**Calculated values of formation energy, density and volume per atom for crystals of space group P4/mmm**

For 19 crystals of space group P4/mmm, the formation energy, density and volume per atom were calculated with SevenNet-l3i5, using SevenNet. The results are collected in the following table.

```
crystal,formation energy (eV/atom),density (g/cm³),volume per atom (Å³)
TiRuBi2O6,-1.3632,8.8,12.50
Sm2TiAlO6,-3.1149,6.9,11.28
SrZr3Pb2O9,-2.6475,6.8,14.88
La2MgTiO6,-3.1639,6.1,12.23
TaSiGe,-0.2084,10.1,15.43
Ca2TiSiO6,-2.9632,4.0,10.53
Na2Hf2O5,-2.7914,6.2,14.33
Mg3ZnO4,-2.3530,4.3,9.79
TiWN2,-0.8314,10.8,9.97
Ti3SnPb2O9,-2.2505,7.3,12.48
CaCuO2,-1.7791,4.7,12.02
VMoN2,-0.5308,7.6,9.51
Ti2GePbO6,-2.1226,6.5,12.13
La2Ti2SeO5,-2.8146,6.0,14.71
Fe7Pd6Pt,-0.1260,10.3,14.06
Sr2TaSnO6,-2.5070,6.8,13.99
Fe3Ni2,-0.0639,8.3,11.42
KScTi2O6,-2.7847,3.9,11.63
HfPbSO2,-2.0065,8.5,17.61
```

The values of the density spanned the range between KScTi2O6, with 3.9 g/cm³, and TiWN2, with 10.8 g/cm³. Where the density was higher, the formation energy was mostly higher too. This did not hold for Sm2TiAlO6 and Mg3ZnO4. The density of Sm2TiAlO6 was higher (6.9 g/cm³ against 4.3 g/cm³), while its formation energy was lower (-3.1149 eV/atom against -2.3530 eV/atom). A further exception was SrZr3Pb2O9. Its density (6.8 g/cm³) was higher than that of CaCuO2 (4.7 g/cm³), yet its formation energy (-2.6475 eV/atom) was lower than the -1.7791 eV/atom found for CaCuO2. The mean density was 6.2 g/cm³ for the 14 crystals that contain oxygen and 9.4 g/cm³ for the others.